Listed here are 10 crystals of two elements together with their formation energy, mean nearest-neighbour distance and c-axis thermal expansion coefficient at 300 K, which were obtained from PBEsol calculations in VASP 6.6.1.

```
crystal  structure  formation energy (eV/atom)  mean nearest-neighbour distance (Å)  c-axis thermal expansion coefficient at 300 K (×10⁻⁶/K)
Ca2Sb       I4/mmm                      -0.908                               3.1734                                                    12.49
TiAs     NiAs type                      -0.961                               2.5781                                                    12.78
AlRu     NiAs type                      -0.355                               2.5656                                                    11.75
TaMo2       I4/mmm                      -0.170                               2.7301                                                     5.01
SiC         P6_3mc                      -0.273                               1.8856                                                     2.38
NbN         I4_1md                      -1.349                               2.2053                                                     4.20
Si7Ge         P3m1                       0.015                               2.3582                                                     2.74
LaC2        I4/mmm                      -0.143                               1.7363                                                     2.39
WSi2        I4/mmm                      -0.448                               2.5953                                                     7.38
Al4C3         R-3m                      -0.114                               1.9659                                                     6.71
```

With 12.78 ×10⁻⁶/K, TiAs shows the largest c-axis thermal expansion coefficient at 300 K in the table, while the smallest c-axis thermal expansion coefficient at 300 K, 2.38 ×10⁻⁶/K, belongs to SiC. Crystals with a larger mean nearest-neighbour distance tend to have a larger c-axis thermal expansion coefficient at 300 K as well. An exception is TaMo2: its mean nearest-neighbour distance (2.7301 Å) is larger than that of AlRu (2.5656 Å), yet its c-axis thermal expansion coefficient at 300 K, 5.01 ×10⁻⁶/K, is smaller than that of AlRu (11.75 ×10⁻⁶/K).